Crystals that contain hafnium: effective electron mass and formation energy

Below are 14 crystals that contain hafnium with their effective electron mass and formation energy, all computed with r2SCAN using VASP.

```json
[
  {"crystal": "HfCoBi", "structure": "half-Heusler", "electron mass (mₑ)": 1.4, "formation energy (eV/atom)": -0.35},
  {"crystal": "La2HfS2N2", "structure": "P-6m2", "electron mass (mₑ)": 0.3, "formation energy (eV/atom)": -1.68},
  {"crystal": "HfGe3O8", "structure": "C2/m", "electron mass (mₑ)": 0.3, "formation energy (eV/atom)": -2.31},
  {"crystal": "Li4HfCO6", "structure": "C2", "electron mass (mₑ)": 1.6, "formation energy (eV/atom)": -2.42},
  {"crystal": "HfSi2GeO8", "structure": "C222", "electron mass (mₑ)": 0.6, "formation energy (eV/atom)": -2.70},
  {"crystal": "ZrHfSiO6", "structure": "P3m1", "electron mass (mₑ)": 1.6, "formation energy (eV/atom)": -3.07},
  {"crystal": "CaSc2HfO6", "structure": "P4/mmm", "electron mass (mₑ)": 0.7, "formation energy (eV/atom)": -3.07},
  {"crystal": "HfSiO4", "structure": "P321", "electron mass (mₑ)": 0.7, "formation energy (eV/atom)": -3.24},
  {"crystal": "Zr2HfGeO8", "structure": "Cm", "electron mass (mₑ)": 1.0, "formation energy (eV/atom)": -3.25},
  {"crystal": "Sr3Hf2TiO9", "structure": "P4/mmm", "electron mass (mₑ)": 0.7, "formation energy (eV/atom)": -3.63},
  {"crystal": "ZrHf2SiO8", "structure": "P-42m", "electron mass (mₑ)": 2.1, "formation energy (eV/atom)": -3.63},
  {"crystal": "BaSrHf2O6", "structure": "Imm2", "electron mass (mₑ)": 0.6, "formation energy (eV/atom)": -3.74},
  {"crystal": "Zr3HfO8", "structure": "C2/m", "electron mass (mₑ)": 0.9, "formation energy (eV/atom)": -3.78},
  {"crystal": "ZrHf3O8", "structure": "P-4m2", "electron mass (mₑ)": 1.1, "formation energy (eV/atom)": -3.85}
]
```

Of all entries, HfCoBi reaches the highest formation energy, -0.35 eV/atom, while ZrHf3O8 has the lowest formation energy, -3.85 eV/atom. A plot of effective electron mass against formation energy for these crystals would show scatter rather than a trend. Averaged over the 5 crystals that contain zirconium, the formation energy is -3.52 eV/atom, against -2.57 eV/atom for the rest.